### Computed density of states near the Fermi level and maximum shift of a host atom of selected point defects in crystals that contain arsenic

The table below gives the density of states near the Fermi level and maximum shift of a host atom of 13 point defects in crystals that contain arsenic. All values were calculated with PBEsol in VASP.

```
crystal     crystal structure                                                      defect  DOS within 0.4 eV of the Fermi level (states/eV per atom)  max. shift of a host atom (Å)
SnAs                rock salt                                As vacancy, cell of 31 atoms                                                       0.42                           0.01
Mo5As4                   I4/m                                As vacancy, cell of 26 atoms                                                       0.58                           0.10
CaPd2As2               I4/mmm                         As-on-Pd antisite, cell of 25 atoms                                                       0.37                           0.25
SrCu2As2               I4/mmm                            N interstitial, cell of 26 atoms                                                       0.35                           0.32
Sr2CuAsO6               Fm-3m                            O interstitial, cell of 41 atoms                                                       0.39                           0.34
SrPd2AsP                 I4mm                                 P vacancy, cell of 24 atoms                                                       0.43                           0.44
AlGa3As2N2               Cmm2                                Al vacancy, cell of 31 atoms                                                       0.22                           0.50
CuAsS                    Pnma                          S-on-Cu antisite, cell of 24 atoms                                                       0.26                           0.52
AlGaAsN                  P3m1        As vacancy (next to 3 Al and 1 Ga), cell of 31 atoms                                                       0.16                           0.52
Zn4HgAs3               P4/mmm                         As-on-Hg antisite, cell of 32 atoms                                                       0.24                           0.61
GaBAsP                    R3m                            P interstitial, cell of 29 atoms                                                       0.15                           0.83
GaIn5As6                 Amm2  In vacancy (next to 6 As, 1 Ga and 1 In), cell of 23 atoms                                                       0.35                           1.00
Ga2InSb2As               P3m1                           As interstitial, cell of 25 atoms                                                       0.18                           1.48
```

No crystal in the table exceeds the maximum shift of a host atom of the As interstitial in Ga2InSb2As, which is 1.48 Å, and none falls below that of the As vacancy in SnAs, which is 0.01 Å. If one sorts the crystals by density of states near the Fermi level, the maximum shift of a host atom mostly moves the other way: a higher density of states near the Fermi level tends to come with a smaller maximum shift of a host atom. The tendency does not hold for the In vacancy in GaIn5As6 and the Al vacancy in AlGa3As2N2. With 0.35 states/eV per atom against 0.22 states/eV per atom, the In vacancy in GaIn5As6 has the higher density of states near the Fermi level, but with 1.00 Å against 0.50 Å, its maximum shift of a host atom is larger. Likewise, the P vacancy in SrPd2AsP does not follow the tendency when set beside the As-on-Pd antisite in CaPd2As2. Although the P vacancy in SrPd2AsP has a higher density of states near the Fermi level than the As-on-Pd antisite in CaPd2As2 (0.43 states/eV per atom and 0.37 states/eV per atom), its maximum shift of a host atom is larger, at 0.44 Å against 0.25 Å for the As-on-Pd antisite in CaPd2As2. Averaged over the 5 crystals that contain gallium, the maximum shift of a host atom is 0.87 Å. The remaining crystals give a mean of 0.32 Å.